Density, maximum atomic spin moment and mean nearest-neighbour distance for crystals that contain manganese

We calculated the density, maximum atomic spin moment and mean nearest-neighbour distance of 11 crystals that contain manganese with PBEsol, using the unnamed plane-wave code. The values are collected below.

\begin{tabular}{lrrr}
\hline
crystal & density (g/cm³) & max. spin moment of an atom (μB) & mean nearest-neighbour distance (Å) \\
\hline
MnPt (P4/mmm) & 14.9 & 3.4 & 2.6789 \\
Mn5Fe3Pt8 (Amm2) & 14.9 & 3.6 & 2.6653 \\
MnAu (CsCl type) & 13.5 & 3.8 & 2.7173 \\
Mn2CoRuGe2 (P-6m2) & 9.2 & 2.5 & 2.4278 \\
Mn3Ga (Pm-3n) & 8.8 & 0.3 & 2.2956 \\
Mn3Co2IrGe6 (Cmmm) & 8.7 & 1.9 & 2.4489 \\
MnFe3 (Pmma) & 8.6 & 2.2 & 2.3850 \\
MnCrB2 (P2/c) & 6.7 & 0.7 & 1.9413 \\
MnZnO3 (R32) & 5.9 & 2.2 & 1.9095 \\
MnO (P4\_2/mmc) & 5.5 & 2.7 & 1.9285 \\
ScMnBC (P4mm) & 4.8 & 1.0 & 1.8400 \\
\hline
\end{tabular}

The density and the mean nearest-neighbour distance tend to rise together: where the density is higher, the mean nearest-neighbour distance is usually larger. Mn5Fe3Pt8 goes against this tendency. Its density is higher than that of MnAu (14.9 g/cm³ against 13.5 g/cm³), yet its mean nearest-neighbour distance is smaller (2.6653 Å against 2.7173 Å).